### Effective hole mass, effective electron mass and band gap for a set of crystals that contain sodium

The 9 crystals that contain sodium in the table are listed with their effective hole mass, effective electron mass and band gap. These were obtained from calculations with PBEsol in GPAW. The geometries come from an earlier relaxation with r2SCAN. Unlike the other columns, the mean atomic mass is fixed by the chemical formula.

```
crystal             structure  hole mass (mₑ)  mean atomic mass (u)  electron mass (mₑ)  band gap (eV)
K2Na2H4SeS3                Cm             0.9                 25.28                 0.3          2.739
NaPbI3       cubic perovskite             0.1                122.18                 0.2          1.317
K2Na2H4Se3S                Cm             0.8                 33.10                 0.3          2.418
NaPSe2                   C2/m             1.5                 52.98                 0.5          0.481
NaAgGeS3                 P2_1             1.2                 49.95                 0.3          1.360
K5NaTe3                 P-62m             1.2                 66.81                 0.2          1.072
NaBiTe2                  Fdd2             0.3                121.79                 0.2          0.823
Na2GeS3                Cmc2_1             1.3                 35.80                 0.4          2.319
Na2BeSnS4                 I-4             0.6                 37.74                 0.4          2.322
```

Crystals with a larger band gap mostly have a lower mean atomic mass. Compare NaPbI3 with NaPSe2: the band gap is 1.317 eV and 0.481 eV, so NaPbI3 has the larger band gap. The mean atomic mass of NaPbI3 (122.18 u) is nevertheless higher than that of NaPSe2 (52.98 u). Highest value of band gap: K2Na2H4SeS3, 2.739 eV. Lowest value: NaPSe2, 0.481 eV.